**Point defects in crystals that contain tin and their outward shift of the neighbours and density of states near the Fermi level**

Table entries give the outward shift of the neighbours and density of states near the Fermi level for 13 point defects in crystals that contain tin. These values come from r2SCAN calculations carried out in the unnamed code.

```
crystal     crystal structure                                                                             defect  mean outward shift of neighbours (Å)  DOS within 0.4 eV of the Fermi level (states/eV per atom)
CoAu5Sn6                P-3m1                                         Au vacancy (site 3 of 3), cell of 35 atoms                                  −0.1                                                       0.43
Si3GeSnC3                 R3m                                         Si vacancy (site 3 of 3), cell of 31 atoms                                   0.1                                                       0.14
AuPtSn8                  C222                                  Pt-on-Sn antisite (site 2 of 2), cell of 30 atoms                                  −0.1                                                       0.40
Sn                    diamond                                                       Sn vacancy, cell of 31 atoms                                  −0.5                                                       0.30
Ge2Sn                    P3m1                                         Sn vacancy (site 2 of 2), cell of 23 atoms                                  −0.8                                                       0.22
Li3Ag3Sn2                Pmm2  Sn vacancy (site 1 of 2), −1% biaxial strain in the (001) plane, cell of 31 atoms                                   0.0                                                       0.28
PtSn4                    Ccce                                                       Sn vacancy, cell of 29 atoms                                   0.2                                                       0.36
Zr2SnC               P6_3/mmc                                                        C vacancy, cell of 31 atoms                                   0.1                                                       0.43
SnTe2                   Fd-3m                                                       Sn vacancy, cell of 23 atoms                                  −0.4                                                       0.45
Si3Ge2SnC2               P3m1                                C vacancy (next to 3 Si and 1 Sn), cell of 31 atoms                                  −0.1                                                       0.17
YSn3               Cu3Au type                                                 Y-on-Sn antisite, cell of 32 atoms                                   0.0                                                       0.51
SnSb2Te2S2               R-3m                                                       Sb vacancy, cell of 27 atoms                                  −0.3                                                       0.36
Si3Sn                    R-3m                               Si vacancy (next to 1 Si and 3 Sn), cell of 31 atoms                                  −0.3                                                       0.16
```

The density of states near the Fermi level ranges from 0.14 states/eV per atom for the Si vacancy in Si3GeSnC3 to 0.51 states/eV per atom for the Y-on-Sn antisite in YSn3. The outward shift of the neighbours does not follow the density of states near the Fermi level in any evident way. A mean density of states near the Fermi level of 0.16 states/eV per atom is found for the 3 crystals that contain silicon. The rest of the table gives a mean of 0.37 states/eV per atom.